**Overview of the calculated ionisation energy, surface energy, mean nearest-neighbour distance and minimum direct gap of films with (10-10) faces that contain lead**

The ionisation energy, surface energy, mean nearest-neighbour distance and minimum direct gap reported here for 6 films with (10-10) faces that contain lead are calculated values. They were obtained with VASP, using PBE.

| crystal | crystal structure | film | ionisation energy (eV) | surface energy (J/m²) | mean nearest-neighbour distance (Å) | minimum direct gap (eV) |
|---|---|---|---|---|---|---|
| CdPbSeS(10-10) | P6_3mc | 3.6 Å | 5.109 | 0.22 | 2.632 | 1.7 |
| PbSnS2(10-10) | R-3m | 4.8 Å | 4.924 | 0.19 | 2.639 | 0.8 |
| SiPb(10-10) | wurtzite | 3.8 Å | 4.707 | 0.44 | 2.684 | 1.0 |
| Pb4SeS3(10-10) | R-3m | 3.7 Å | 4.566 | 0.37 | 2.685 | 1.0 |
| Na2MgPb(10-10) | P6_3/mmc | 4.5 Å | 2.652 | 0.41 | 2.955 | 0.2 |
| Pb3Te2Se(10-10) | P-3m1 | 7.9 Å | 4.673 | 0.31 | 2.999 | 0.7 |

Of the crystals listed, CdPbSeS(10-10) has the largest minimum direct gap (1.7 eV) and Na2MgPb(10-10) the smallest minimum direct gap (0.2 eV). The minimum direct gaps and mean nearest-neighbour distances in the table are broadly anticorrelated: crystals with a larger minimum direct gap mostly show a smaller mean nearest-neighbour distance. An exception to this trend is Pb4SeS3(10-10): its minimum direct gap is larger than that of PbSnS2(10-10) (1.0 eV vs 0.8 eV), yet its mean nearest-neighbour distance is larger (2.685 Å vs 2.639 Å). Averaged over the 3 crystals that contain sulfur, the minimum direct gap is 1.2 eV. For the other crystals, the average is 0.6 eV.